# The density and volume per atom of crystals of space group P1 that contain tin

The density and volume per atom of 10 crystals of space group P1 that contain tin were calculated with PBEsol by means of VASP 6.6.1. The values are reported in the table below. No calculation enters the mean atomic mass, which is fixed by the formula of each crystal.

| crystal | density (g/cm³) | mean atomic mass (u) | volume per atom (Å³) |
|---|---|---|---|
| GeSnH6 | 3.1 | 24.7 | 13 |
| Mg3SnSe4 | 4.8 | 63.4 | 22 |
| KSnBr5 | 3.7 | 79.6 | 36 |
| Zn5Ru4Sn7 | 8.7 | 97.6 | 19 |
| Cs8Sn3Pb5Br24 | 4.6 | 109.3 | 39 |
| Cs8TiSn7I24 | 4.4 | 124.7 | 47 |
| Sn2PbSb4 | 7.3 | 133.1 | 30 |
| Zr5Au7Sn4 | 12.2 | 144.4 | 20 |
| Ag3Sn2Pb5Bi2Te12 | 8.1 | 147.8 | 30 |
| Ga3Au10Sn3 | 13.8 | 158.4 | 19 |

As a rule, though not without exceptions, the crystals with the higher mean atomic masses are also those with the higher densities. An exception is provided by Cs8TiSn7I24 and Mg3SnSe4. The mean atomic mass is higher for Cs8TiSn7I24, at 124.7 u compared with 63.4 u, yet the density of Cs8TiSn7I24 is lower, at 4.4 g/cm³ compared with 4.8 g/cm³. Despite the heavier atoms of Cs8TiSn7I24, its density is lower than that of Mg3SnSe4. This follows wholly from the larger volume per atom of Cs8TiSn7I24, which is 47 Å³, compared with 22 Å³ for Mg3SnSe4. Sn2PbSb4 and Zn5Ru4Sn7 constitute a further case in which the tendency is not obeyed. Despite the higher mean atomic mass of Sn2PbSb4 (133.1 u, as against 97.6 u), the density calculated for Sn2PbSb4, 7.3 g/cm³, is lower than the 8.7 g/cm³ of Zn5Ru4Sn7. Since density is the mean atomic mass divided by the volume per atom, the heavier atoms of Sn2PbSb4 are outweighed by the space they occupy. The volume per atom is 30 Å³ for Sn2PbSb4 and 19 Å³ for Zn5Ru4Sn7, and this difference accounts for the lower density of Sn2PbSb4. Among the crystals listed, Ga3Au10Sn3 has the highest density, at 13.8 g/cm³, whereas the lowest density, 3.1 g/cm³, belongs to GeSnH6.